Calculations with PET-OMat-S, performed in UPET 0.3.1, provide the mean nearest-neighbour distance and surface energy of 8 films that contain gallium, which are shown in the table.

\begin{tabular}{lrrrr}
\hline
crystal & crystal structure & film & mean nearest-neighbour distance (Å) & surface energy (J/m²) \\
\hline
SrAl2Ga2(010) & C2/m & 4.4 Å & 2.79 & 0.7 \\
Sc2GaN3(10-10) & P-3m1 & 10.9 Å & 2.07 & 2.5 \\
AlGaInN3(010) & Cm & 9.7 Å & 1.92 & 1.6 \\
GaAlAs2(100) & C2 & 8.1 Å & 2.46 & 0.6 \\
GaP(110) & zinc blende & 7.7 Å & 2.36 & 0.7 \\
GaInAs2(010) & Cm & 8.4 Å & 2.53 & 0.5 \\
GaN(110) & zinc blende & 20.7 Å & 1.95 & 1.8 \\
Ga2InAs2P(11-20) & P3m1 & 8.2 Å & 2.46 & 0.5 \\
\hline
\end{tabular}

If the table is divided into the 3 crystals that contain nitrogen and the others, the mean surface energy of the two groups is 2.0 J/m² and 0.6 J/m² respectively. As a rule, though not without exceptions, the crystals whose mean nearest-neighbour distance is larger are those whose surface energy is lower. A case that does not fit is that of SrAl2Ga2(010) and Ga2InAs2P(11-20). The mean nearest-neighbour distance is 2.79 Å for SrAl2Ga2(010) and 2.46 Å for Ga2InAs2P(11-20), and the surface energy is 0.7 J/m² and 0.5 J/m², so the crystal with the larger mean nearest-neighbour distance here has the higher surface energy.